Survey of crystals of space group P6_3mc: elastic constant C33 and lattice parameter a

Calculations with PBE in GPAW give the elastic constant C33 and lattice parameter a of the 10 crystals of space group P6_3mc listed below.

```
crystal    C33 (GPa)  a (Å)
TaGaC2           259   3.44
SiPbC2           326   3.42
SiC              531   3.10
VGaC2            283   3.31
TiSiC2           258   3.24
SiGe             178   3.95
WSiC2            455   3.11
NbGaC2           253   3.43
CaGa2GeTe         67   4.24
ZnHgS2           111   4.02
```

Crystals with a higher elastic constant C33 mostly have a smaller lattice parameter a. Compare SiPbC2 with TiSiC2: a higher elastic constant C33 for SiPbC2 (326 GPa against 258 GPa) comes with a larger lattice parameter a (3.42 Å against 3.24 Å). A mean elastic constant C33 of 338 GPa holds for the 7 crystals that contain carbon, against 119 GPa for the rest. The highest elastic constant C33 belongs to SiC (531 GPa), the lowest elastic constant C33 to CaGa2GeTe (67 GPa). The series VGaC2 283 GPa, NbGaC2 253 GPa, TaGaC2 259 GPa replaces one element by the next one down its group. The elastic constant C33 does not change in one direction along it.